## Computed distance to the site's neighbours and change in volume per atom in silicon-doped crystals

The following 6 silicon-doped crystals are listed with their distance to the site's neighbours and change in volume per atom, as calculated with HSE06 in the program VASP 6.6.1.

```
crystal  crystal structure                      defect  mean distance to neighbours (Å)  change in volume (%)
SnO2              P4_2/mnm  Si-doped, cell of 24 atoms                            2.216                   6.3
InAgSe2              I-42d  Si-doped, cell of 40 atoms                            2.318                  -0.8
AlInAs2               P3m1  Si-doped, cell of 36 atoms                            2.473                   0.1
AgInTe2              P-4m2  Si-doped, cell of 32 atoms                            2.588                  -0.9
BeTe           zinc blende  Si-doped, cell of 54 atoms                            2.726                   1.8
La2O3                P-3m1  Si-doped, cell of 30 atoms                            2.964                   4.8
```

There is no obvious connection here between the distance to the site's neighbours and the change in volume per atom. The distance to the site's neighbours ranges from 2.216 Å for Si-doped SnO2 to 2.964 Å for Si-doped La2O3.